## Point defects in crystals that contain zirconium: calculated distance to the site's neighbours and change in volume per atom

For 12 point defects in crystals that contain zirconium, the distance to the site's neighbours and change in volume per atom were calculated with SevenNet-0 in SevenNet 0.13.0. The values are collected in the following table.

```
crystal     crystal structure                                            defect  mean distance to neighbours (Å)  change in volume (%)
BaZrO3                   Cmmm  16.7% N, +0.8% biaxial strain in the (110) plane                           2.1717                  0.97
ZrWC2                   P-6m2                                            25% Hf                           2.3546                 -0.47
ZrHfCN                    R3m                                             25% O                           2.3685                  0.11
Zr2SN2               P6_3/mmc                         P-doped, cell of 40 atoms                           2.9848                  0.08
ZrO2                   P2_1/c                        Sn-doped, cell of 24 atoms                           2.1850                  0.25
Zr3N4                   Fd-3m                                          16.7% Al                           1.9869                 -4.02
Zr2TiPdSi4                 Pm                                            25% Ga                           2.7156                  3.53
ZrSnTe                 P4/nmm                        Hf-doped, cell of 24 atoms                           3.0765                 -0.26
Zr3CN2                   C2/m                        Si-doped, cell of 24 atoms                           2.4999                  4.19
ZrN                 rock salt                                           12.5% C                           2.3030                  0.86
ZrHfSi2O8               I-4m2                        Ge-doped, cell of 48 atoms                           1.7511                  0.98
Zr2Fe2AsI                 R3m                        Ge-doped, cell of 24 atoms                           2.7786                  0.05
```

The distance to the site's neighbours ranges from 1.7511 Å for Ge-doped ZrHfSi2O8 to 3.0765 Å for Hf-doped ZrSnTe. Here the change in volume per atom varies without clear regard to the distance to the site's neighbours. The mean distance to the site's neighbours is 2.0359 Å among the 3 crystals that contain oxygen and 2.5632 Å among the others.